Maximum gap near the Fermi level and maximum shift of a host atom across copper interstitials

Here you will find 16 copper interstitials, each with its maximum gap near the Fermi level and maximum shift of a host atom as calculated in VASP at the PBE level.

```
crystal,crystal structure,defect,max. gap near the Fermi level (eV),max. shift of a host atom (Å)
CdSnF6,R-3,"Cu interstitial, cell of 33 atoms",0.2,0.140
Ga4As3P,P-43m,"Cu interstitial, cell of 33 atoms",0.4,0.065
BP,wurtzite,"Cu interstitial, cell of 37 atoms",0.6,0.076
RbKPt4Se6,R3m,"Cu interstitial, cell of 25 atoms",0.6,0.242
PbTe,rock salt,"Cu interstitial, cell of 33 atoms",0.6,0.247
La3CuGeSe7,P6_3,"Cu interstitial, cell of 25 atoms",0.7,0.333
K2NaNb3O9,P3m1,"Cu interstitial, cell of 31 atoms",0.8,0.632
MgMnS2,Cm,"Cu interstitial, cell of 33 atoms",0.8,1.139
Hf3SnO8,P-43m,"Cu interstitial, cell of 25 atoms",0.8,0.293
Zn3Se2S,P3m1,"Cu interstitial, cell of 25 atoms",0.9,0.189
GaP,zinc blende,"Cu interstitial, cell of 33 atoms",1.0,0.047
Zr3Ge3N8,C2,"Cu interstitial, cell of 29 atoms",1.2,0.256
MgZn3O4,P-43m,"Cu interstitial, cell of 33 atoms",1.2,0.826
GaN,wurtzite,"Cu interstitial, cell of 37 atoms",1.2,0.140
LiGeBO4,I-4,"Cu interstitial, cell of 36 atoms",1.4,0.068
SiC,P6_3mc,"Cu interstitial, cell of 49 atoms",1.8,0.116
```

Knowing the maximum shift of a host atom of a crystal in this table tells you little about its maximum gap near the Fermi level. The Cu interstitial in SiC has the largest maximum gap near the Fermi level in the table, at 1.8 eV, and the Cu interstitial in CdSnF6 the smallest, at 0.2 eV.